Crystals of space group Pmmm compared by density, volume per atom, formation energy and density of states near the Fermi level

The rows hold 10 crystals of space group Pmmm. Their density, volume per atom, formation energy and density of states near the Fermi level are calculated values, obtained with r2SCAN+rVV10 in the unnamed code.

```
crystal   density (g/cm³)  volume per atom (Å³)  formation energy (eV/atom)  DOS within 0.2 eV of the Fermi level (states/eV per atom)
Ti2CdPb               9.0                  19.2                      -0.031                                                      0.705
CuAgAuSn             11.9                  17.1                       0.039                                                      0.283
Ti2ZnSn               6.9                  16.9                      -0.303                                                      0.668
CuAgPdSn             10.3                  16.0                      -0.140                                                      0.338
NiCuAgSn              9.8                  14.7                       0.053                                                      0.406
CoCuAgSn             10.0                  14.6                       0.251                                                      0.618
ZrHf3N4              12.2                  11.6                      -1.986                                                      0.297
Hf3NbN4              12.5                  11.3                      -1.796                                                      0.311
Hf3VN4               12.0                  11.1                      -1.828                                                      0.235
Hf3TiN4              12.0                  11.1                      -1.970                                                      0.339
```

Volume per atom and density run in opposite directions, as a rule. A larger volume per atom mostly comes with a lower density. Exceptions exist. Take CuAgAuSn: its volume per atom, 17.1 Å³, is larger than that of NiCuAgSn, 14.7 Å³. Yet its density, 11.9 g/cm³, is higher than that of NiCuAgSn, 9.8 g/cm³. The density of CuAgAuSn exceeds that of NiCuAgSn, though CuAgAuSn has the larger volume per atom. Its atoms weigh 121.8 u on average, against 87.2 u. Since density is mean atomic mass divided by volume per atom, that is the whole reason.